### Calculated minimum optical phonon frequency and Young's modulus, crystals of two elements

The table lists minimum optical phonon frequency and Young's modulus for 10 crystals of two elements. I calculated all values with PET-OMat-S+D3(BJ) in UPET.

\begin{tabular}{lrrr}
\hline
crystal & structure & min. optical phonon at Γ (cm⁻¹) & Young's modulus (GPa) \\
\hline
InTe & R3m & 35.6 & 33.20 \\
PbO & P4/nmm & 80.1 & 38.65 \\
Bi2Se3 & R-3m & 41.5 & 49.98 \\
Sb2S3 & R-3m & 52.7 & 50.99 \\
Sc2Se3 & R-3m & 66.2 & 58.99 \\
CaH2 & fluorite & 727.9 & 91.77 \\
Sn3N4 & P31c & 51.9 & 110.86 \\
ZnO & wurtzite & 96.2 & 117.74 \\
ZrO2 & P4\_2/nmc & 110.1 & 197.28 \\
GaN & wurtzite & 143.1 & 283.79 \\
\hline
\end{tabular}

Of all entries, CaH2 has the highest minimum optical phonon frequency (727.9 cm⁻¹) and InTe the lowest (35.6 cm⁻¹). The minimum optical phonon frequency and the Young's modulus tend to rise together in this table. PbO and Sn3N4 go against this. PbO has the higher minimum optical phonon frequency (80.1 cm⁻¹ against 51.9 cm⁻¹), yet its Young's modulus is lower: 38.65 GPa against 110.86 GPa. I also find CaH2 and ZnO out of line. With 727.9 cm⁻¹ for CaH2 and 96.2 cm⁻¹ for ZnO, CaH2 has the higher minimum optical phonon frequency. Its Young's modulus, 91.77 GPa, is still lower than that of ZnO, 117.74 GPa.